Listed below are 9 point defects in crystals that contain selenium together with their distance to the site's neighbours and change in volume per atom. These quantities were computed with vdW-DF3-opt2, and the calculations were run in Quantum ESPRESSO.

| crystal | crystal structure | defect | mean distance to neighbours (Å) | change in volume (%) |
|---|---|---|---|---|
| GaCuSe2 | I-42d | 25% Pt | 2.46 | 1.87 |
| MoSe2 | P6_3/mmc | Sc-doped, cell of 24 atoms | 2.61 | 1.51 |
| AlCuSe2 | I-42d | 10% Ag | 2.60 | 1.27 |
| Zn5Cd2Se2S5 | R3m | 25% Sb | 2.68 | 1.24 |
| Ge8Se7S | Pm | I-doped, cell of 32 atoms | 3.00 | 0.86 |
| Bi4As2Se3 | P-3m1 | Sn-doped, cell of 36 atoms | 3.06 | 0.21 |
| GaSe | P-6m2 | Ag-doped, cell of 32 atoms | 2.53 | -0.36 |
| InSe | R3m | Ga-doped, cell of 28 atoms | 2.68 | -0.61 |
| PbSe2 | I4/mcm | P-doped, cell of 24 atoms | 2.30 | -0.94 |

Within this table, the distance to the site's neighbours and the change in volume per atom show no clear relation to each other. The values of the change in volume per atom span the interval between -0.94 %, found for P-doped PbSe2, and 1.87 %, found for GaCuSe2 with 25% Pt.